## Computed density of states near the Fermi level and maximum atomic spin moment of selected point defects in crystals that contain aluminium

The following table gives calculated density of states near the Fermi level and maximum atomic spin moment for 10 point defects in crystals that contain aluminium. The calculations used LDA and were carried out with SIESTA. Prior to these calculations, all structures had been relaxed using PBE.

| crystal | crystal structure | defect | DOS within 0.4 eV of the Fermi level (states/eV per atom) | max. spin moment of an atom (μB) |
|---|---|---|---|---|
| Zn2Al3Ni5 | P4/mmm | 20% Fe | 0.58 | 2.38 |
| Mn2AlInGe2 | P4mm | 25% Si | 0.63 | 1.96 |
| Al6Co5Ru | P4/mmm | Mn-doped, cell of 24 atoms | 0.53 | 1.83 |
| AlCoIr2 | P-3m1 | Ni-doped, cell of 32 atoms | 0.91 | 1.65 |
| Al6CoRh3Ru2 | Pmmm | 16.7% Fe | 0.44 | 1.54 |
| TaAl3 | Cu3Au type | Fe-doped, cell of 32 atoms | 0.59 | 0.68 |
| Al3CoAg2 | P3m1 | Cd-doped, cell of 24 atoms | 0.50 | 0.53 |
| Al2CoNi | P2/m | 25% Cu | 0.77 | 0.26 |
| TiAl4Cu | P4/nmm | V-doped, cell of 24 atoms | 0.68 | 0.01 |
| Al2CoCu | P4/mmm | Al-on-Cu antisite, cell of 32 atoms | 0.45 | 0.00 |

The maximum atomic spin moment does not follow the density of states near the Fermi level in any evident way within this set. The maximum atomic spin moment ranges from 0.00 μB for the Al-on-Cu antisite in Al2CoCu to 2.38 μB for Zn2Al3Ni5 with 20% Fe. Zn2Al3Ni5 with 20% Fe and Fe-doped TaAl3 differ little in the density of states near the Fermi level, at 0.58 states/eV per atom and 0.59 states/eV per atom, but their maximum atomic spin moment, 2.38 μB and 0.68 μB, is distinctly different.